This table records the maximum gap near the Fermi level, defect formation energy and maximum shift of a host atom obtained for 9 point defects in crystals that contain germanium. All values were calculated with r2SCAN in VASP.

```
crystal    crystal structure                                                       defect  max. gap near the Fermi level (eV)  defect formation energy (eV)  max. shift of a host atom (Å)
Si14GeSn               P-42m            Ge-on-Si antisite (site 3 of 5), cell of 32 atoms                               0.512                        -0.006                          0.034
SiGe3                   C2/m  Si-on-Ge antisite (next to 2 Ge and 2 Si), cell of 32 atoms                               0.634                         0.029                          0.040
ZnGeP2                 P-4m2                          Zn-on-Ge antisite, cell of 32 atoms                               0.429                         0.753                          0.044
Si5Ge3                  Amm2                            Ge interstitial, cell of 33 atoms                               0.643                         4.367                          0.139
Si4Ge5Sn                Imm2            Sn-on-Ge antisite (site 5 of 5), cell of 30 atoms                               0.455                         0.323                          0.147
InCuGeSe4                I-4                                 In vacancy, cell of 34 atoms                               0.998                         3.550                          0.187
Si3Ge3N8                P31c                            Ge interstitial, cell of 29 atoms                               2.042                         4.877                          0.306
SiGe5N8                  I-4                             O interstitial, cell of 29 atoms                               2.406                         1.254                          0.595
Mg2SiGeO6                 Cm                   Mg vacancy (4-fold site), cell of 29 atoms                               1.146                         6.405                          0.710
```

Crystals with a larger maximum shift of a host atom mostly had a higher defect formation energy as well. The O interstitial in SiGe5N8 was an exception when compared with the Ge interstitial in Si5Ge3. Its maximum shift of a host atom was larger, 0.595 Å against 0.139 Å, and yet its defect formation energy was lower, 1.254 eV against 4.367 eV. The largest maximum shift of a host atom was found for the Mg vacancy in Mg2SiGeO6, at 0.710 Å. The smallest maximum shift of a host atom belonged to the Ge-on-Si antisite in Si14GeSn, at 0.034 Å.

Defect energies were given for neutral defects, with atoms exchanged with the pure elements.